**Results for crystals of space group P-62m that contain silicon: lattice parameter a, elastic constant C33, longitudinal speed of sound and elastic constant C13**

Calculations with PBEsol, carried out in VASP, gave the lattice parameter a, elastic constant C33, longitudinal speed of sound and elastic constant C13 of 9 crystals of space group P-62m that contain silicon shown in the table.

```
crystal,a (Å),C33 (GPa),longitudinal speed of sound (km/s),C13 (GPa)
Pt2Si,6.491,257,4.3,208.69
Ru2Si,6.034,408,6.6,182.89
NbWSi,6.904,345,6.1,179.28
NbPdSi,6.391,295,6.4,162.30
TiTaSi,6.738,270,5.9,144.28
ZrPdSi,6.596,253,6.1,137.63
TiNbSi,6.760,261,7.1,131.73
HfTiSi,6.940,210,5.8,113.50
ZrTiSi,6.979,201,7.0,108.59
```

In most cases, a higher elastic constant C13 was accompanied by a smaller lattice parameter a. Compared with ZrPdSi, NbWSi had a higher elastic constant C13 (179.28 GPa against 137.63 GPa) but a larger lattice parameter a (6.904 Å against 6.596 Å), contrary to the trend. The 4 crystals that contain titanium had a mean lattice parameter a of 6.854 Å, compared with 6.483 Å for the remainder.